## Worked example: work function and mean nearest-neighbour distance of films that contain oxygen

The table below lists the work function and mean nearest-neighbour distance of 7 films that contain oxygen, all calculated with PBEsol in CP2K.

\begin{tabular}{lrrrr}
\hline
crystal & crystal structure & film & work function (eV) & mean nearest-neighbour distance (Å) \\
\hline
CoPdO2(100) & R-3m & 7.2 Å & 4.9 & 1.89 \\
Sr2PdO3(010) & Immm & 6.0 Å & 3.5 & 2.19 \\
Sr2InPO6(110) & Fm-3m & 8.2 Å & 5.3 & 1.95 \\
VRuO4(010) & Cmmm & 9.9 Å & 6.4 & 1.87 \\
RuO2(100) & P4\_2/mnm & 4.5 Å & 5.6 & 1.90 \\
NbVCO(11-20) & R3m & 7.6 Å & 3.8 & 1.99 \\
RuWO4(100) & Cmmm & 10.2 Å & 5.6 & 1.91 \\
\hline
\end{tabular}

The work function is largest for VRuO4(010) (6.4 eV) and smallest for Sr2PdO3(010) (3.5 eV). Crystals with a larger work function tend, on the whole, to have a smaller mean nearest-neighbour distance. Compare RuWO4(100) with CoPdO2(100): RuWO4(100) has the larger work function, 5.6 eV as against 4.9 eV, and yet its mean nearest-neighbour distance (1.91 Å) is larger than that of CoPdO2(100) (1.89 Å). If we group together the 3 crystals that contain ruthenium, their work functions average 5.9 eV. The other crystals average 4.4 eV.